Calculations with PBE in SIESTA 5.4.2 gave the band gaps of 12 crystals of space group I-42m that contain oxygen, which are listed in the table. Before these calculations, the structures were relaxed with PBEsol. The mean atomic mass column followed directly from each formula and was not calculated.

```json
[
  {"crystal": "CaLi2SiO4", "mean atomic mass (u)": 18.25, "band gap (eV)": 5.513},
  {"crystal": "SrCaTi2O6", "mean atomic mass (u)": 31.94, "band gap (eV)": 2.231},
  {"crystal": "ScV2AgO6", "mean atomic mass (u)": 35.07, "band gap (eV)": 0.000},
  {"crystal": "LaYAl2O6", "mean atomic mass (u)": 37.78, "band gap (eV)": 3.687},
  {"crystal": "SrHfAl2O6", "mean atomic mass (u)": 41.61, "band gap (eV)": 3.287},
  {"crystal": "ZrAl2PbO6", "mean atomic mass (u)": 44.84, "band gap (eV)": 1.935},
  {"crystal": "LaYGa2O6", "mean atomic mass (u)": 46.33, "band gap (eV)": 3.748},
  {"crystal": "Zr3HfO8", "mean atomic mass (u)": 48.35, "band gap (eV)": 4.078},
  {"crystal": "ScAgSn2O6", "mean atomic mass (u)": 48.62, "band gap (eV)": 1.091},
  {"crystal": "ZrHfNb2O8", "mean atomic mass (u)": 48.63, "band gap (eV)": 0.000},
  {"crystal": "ZrTi2PbO6", "mean atomic mass (u)": 49.02, "band gap (eV)": 0.000},
  {"crystal": "BaSrHf2O6", "mean atomic mass (u)": 67.79, "band gap (eV)": 3.930}
]
```

The band gap and the mean atomic mass showed no evident connection across these crystals.